Distance to the site's neighbours and change in volume per atom of indium-doped crystals

The table lists distance to the site's neighbours and change in volume per atom for 15 indium-doped crystals. All values were calculated with PBEsol in VASP.

```
crystal     crystal structure                                                                defect  mean distance to neighbours (Å)  change in volume (%)
Mg2Zn3HgS6               P3m1                                            In-doped, cell of 36 atoms                            2.556                  2.49
MgMnO3                    R-3                                            In-doped, cell of 40 atoms                            2.164                  1.86
BAs               zinc blende                                            In-doped, cell of 54 atoms                            2.402                  3.35
Sc4GaN5                  R-3m                                            In-doped, cell of 40 atoms                            2.251                  1.57
TiO2                 P4_2/mnm   In-doped, +1.2% biaxial strain in the (001) plane, cell of 24 atoms                            2.130                  2.09
CdH2O2                     Cm                                            In-doped, cell of 30 atoms                            2.219                  1.23
ZnSnO3                    R3c                                            In-doped, cell of 40 atoms                            2.101                  2.49
Sc3Al2GaN6                 Cm                                            In-doped, cell of 24 atoms                            2.138                  3.87
Si13Ge                     Cm                                            In-doped, cell of 28 atoms                            2.552                  1.90
MgZnO2                     Cm                                            In-doped, cell of 24 atoms                            2.111                  3.67
NaCdP                  P6_3mc                                            In-doped, cell of 24 atoms                            2.600                 -0.28
CaMgNi4                 F-43m                                            In-doped, cell of 24 atoms                            2.897                  0.40
TlPt5Si                P4/mmm  In-doped, +2.25% biaxial strain in the (001) plane, cell of 28 atoms                            2.863                 -0.41
MoN                    P6_3mc                                            In-doped, cell of 32 atoms                            2.275                  1.67
Ag3Au3Sn2               P-6m2                                            In-doped, cell of 24 atoms                            2.944                 -0.44
```

The distance to the site's neighbours mostly runs against the change in volume per atom. A larger change in volume per atom tends to mean a smaller distance to the site's neighbours. An example that breaks the trend is In-doped Mg2Zn3HgS6, whose change in volume per atom of 2.49 % is larger than the 1.23 % of In-doped CdH2O2, but whose distance to the site's neighbours of 2.556 Å is larger than the 2.219 Å of In-doped CdH2O2.